# Maximum atomic spin moment and substitution energy for point defects in crystals that contain lithium, as calculated

The following table holds 10 point defects in crystals that contain lithium. For each of them the maximum atomic spin moment and substitution energy were calculated with r2SCAN, and the program used was VASP 6.6.1.

```
crystal     crystal structure                      defect  max. spin moment of an atom (μB)  substitution energy (eV)
LiGa2AgTe4                I-4  Mn-doped, cell of 32 atoms                               4.2                     0.333
Li2TaNbO6                  R3  Ni-doped, cell of 40 atoms                               1.5                     3.905
LiF                 rock salt   O-doped, cell of 54 atoms                               0.7                     4.963
KLiNb2O6                   C2  Zr-doped, cell of 30 atoms                               0.4                     0.750
LiCl                rock salt  Zn-doped, cell of 54 atoms                               0.4                     4.199
Li3PO4                 Pmn2_1   F-doped, cell of 32 atoms                               0.3                     1.908
Li2Se            antifluorite  As-doped, cell of 48 atoms                               0.3                     3.347
LiNbO2               P6_3/mmc  Cl-doped, cell of 32 atoms                               0.2                     5.681
Li3BN2               P4_2/mnm  Si-doped, cell of 24 atoms                               0.1                     3.025
Li2TaSbO6                  R3  Hf-doped, cell of 40 atoms                               0.1                     1.056
```

The substitution energy ranges from 0.333 eV for Mn-doped LiGa2AgTe4 up to 5.681 eV for Cl-doped LiNbO2. The substitution energy and the maximum atomic spin moment do not appear to be related in any clear way here.

All defects here are neutral. Their energies are given for atoms exchanged with the pure elements.